**Table of ionisation energy, electron affinity and minimum direct gap for films that contain phosphorus**

For 8 films that contain phosphorus, the ionisation energy, electron affinity and minimum direct gap were calculated with LDA using GPAW 26.7.0, and the results are given below.

| crystal | crystal structure | film | ionisation energy (eV) | electron affinity (eV) | minimum direct gap (eV) |
|---|---|---|---|---|---|
| K3P(0001) | P6_3/mmc | 9.7 Å | 2.3 | 2.0 | 0.485 |
| In3SbP2(110) | – | 12 Å, Sb at the surface | 4.4 | 4.1 | 0.395 |
| In5Sb3P2(110) | – | 11 Å, P at the surface | 4.9 | 4.6 | 0.315 |
| AlInAsP(11-20) | R3m | 8.1 Å | 5.5 | 4.3 | 1.543 |
| AlInSbP(11-20) | R3m | 4.2 Å | 5.5 | 3.9 | 1.637 |
| GaP(110) | zinc blende | 7.7 Å | 5.5 | 4.4 | 1.704 |
| BP(11-20) | wurtzite | 6.3 Å | 5.8 | 4.6 | 1.365 |
| Si6PN5O3(110) | – | 14 Å, P at the surface | 6.0 | 4.1 | 1.927 |

Crystals with a larger minimum direct gap mostly have a higher ionisation energy as well, though not without exception. Against this tendency, K3P(0001) combines a larger minimum direct gap than In5Sb3P2(110) (0.485 eV against 0.315 eV) with an ionisation energy that is lower (2.3 eV against 4.9 eV). Of all entries, Si6PN5O3(110) has the largest minimum direct gap, 1.927 eV, and In5Sb3P2(110) the smallest, 0.315 eV.